Below are 10 crystals of space group I4/mmm with their entropy at 298 K, elastic constant C44 and mean nearest-neighbour distance, all calculated with PET-OMAD-S using UPET.

| crystal | entropy at 298 K (J/(K·mol of atoms)) | C44 (GPa) | mean nearest-neighbour distance (Å) |
|---|---|---|---|
| Hf2TiN3 | 20.1 | 120 | 2.165 |
| YSc2N3 | 18.4 | 143 | 2.211 |
| LuCu2Si2 | 31.0 | 68 | 2.453 |
| SrRu2P2 | 28.3 | 41 | 2.498 |
| TlCu2S2 | 40.5 | 16 | 2.506 |
| TaSi2 | 25.2 | 144 | 2.670 |
| TaGa3 | 36.1 | 58 | 2.671 |
| SrAg2Ge2 | 42.1 | 41 | 2.709 |
| YAu2 | 45.4 | 43 | 2.976 |
| Sr2Bi | 50.5 | 18 | 3.408 |

The entropy at 298 K ranges from 18.4 J/(K·mol of atoms) for YSc2N3 to 50.5 J/(K·mol of atoms) for Sr2Bi. Where the mean nearest-neighbour distance is larger, the entropy at 298 K tends to be higher as well.

The tendency does not hold for TaSi2 against LuCu2Si2. With a mean nearest-neighbour distance of 2.670 Å against 2.453 Å, TaSi2 still has an entropy at 298 K of 25.2 J/(K·mol of atoms), which is lower than the 31.0 J/(K·mol of atoms) of LuCu2Si2. Averaged over the 3 crystals that contain strontium, the entropy at 298 K is 40.3 J/(K·mol of atoms), against 31.0 J/(K·mol of atoms) for the others.